### Calculated ionisation energy and minimum direct gap of films that contain scandium

The following table contains calculated values of the ionisation energy and minimum direct gap for 9 films that contain scandium. The calculations were carried out in CP2K with PBE. Prior to these calculations, all structures were relaxed with PBEsol.

<table>
<tr><th>crystal</th><th>crystal structure</th><th>film</th><th>ionisation energy (eV)</th><th>minimum direct gap (eV)</th></tr>
<tr><td>YSc3InN5(110)</td><td>I4mm</td><td>9.2 Å</td><td>3.5</td><td>0.7</td></tr>
<tr><td>Sc3Al2N5(110)</td><td>C2/m</td><td>11.6 Å</td><td>4.6</td><td>0.8</td></tr>
<tr><td>La2ScAlO6(11-20)</td><td>R-3</td><td>5.6 Å</td><td>5.8</td><td>4.0</td></tr>
<tr><td>ScInN2(11-20)</td><td>P3m1</td><td>3.5 Å</td><td>4.5</td><td>1.7</td></tr>
<tr><td>ScAlO3(11-20)</td><td>R3c</td><td>7.6 Å</td><td>6.7</td><td>3.7</td></tr>
<tr><td>ScAlMgO4(11-20)</td><td>R3m</td><td>8.1 Å</td><td>5.6</td><td>3.7</td></tr>
<tr><td>Sc2CO(11-20)</td><td>P-6m2</td><td>5.7 Å</td><td>2.8</td><td>0.3</td></tr>
<tr><td>ScGaN2(001)</td><td>Fd-3m</td><td>10.9 Å</td><td>4.3</td><td>1.7</td></tr>
<tr><td>ScNbO4(100)</td><td>Pmn2_1</td><td>5.1 Å</td><td>6.6</td><td>3.2</td></tr>
</table>

- The largest minimum direct gap in the table is found for La2ScAlO6(11-20) (4.0 eV), the smallest for Sc2CO(11-20) (0.3 eV).
- As a rule, the crystals with the larger minimum direct gap are also those with the higher ionisation energy.
- This does not hold for La2ScAlO6(11-20) and ScAlO3(11-20). The minimum direct gap of La2ScAlO6(11-20) is larger (4.0 eV against 3.7 eV), but its ionisation energy is lower (5.8 eV against 6.7 eV).